Results for crystals of three elements: mean nearest-neighbour distance, elastic constant C44 and elastic constant C33

Listed here are mean nearest-neighbour distance, elastic constant C44 and elastic constant C33 for 7 crystals of three elements. The values were obtained from calculations with SevenNet-0 in SevenNet.

```
crystal,mean nearest-neighbour distance (Å),C44 (GPa),C33 (GPa)
TaVC (P3m1),2.09,63.8,328
DyScTe2 (R-3m),2.96,42.1,65
Sn3TeSe2 (P-3m1),3.06,35.3,53
Hg2SnF6 (P-62m),2.16,20.1,97
Ag6Si2B (P-62m),2.54,8.0,106
La2PN (P4/nmm),2.53,1.7,137
InAuPd (P6_3/mmc),2.76,0.1,174
```

In general, the elastic constant C33 is lower where the mean nearest-neighbour distance is larger. Not all crystals follow this pattern. For InAuPd, the mean nearest-neighbour distance is 2.76 Å and thus larger than the 2.16 Å of Hg2SnF6, while the elastic constant C33 of InAuPd (174 GPa) is higher than that of Hg2SnF6 (97 GPa). At the top of the range in mean nearest-neighbour distance stands Sn3TeSe2 with 3.06 Å. At the bottom stands TaVC with 2.09 Å.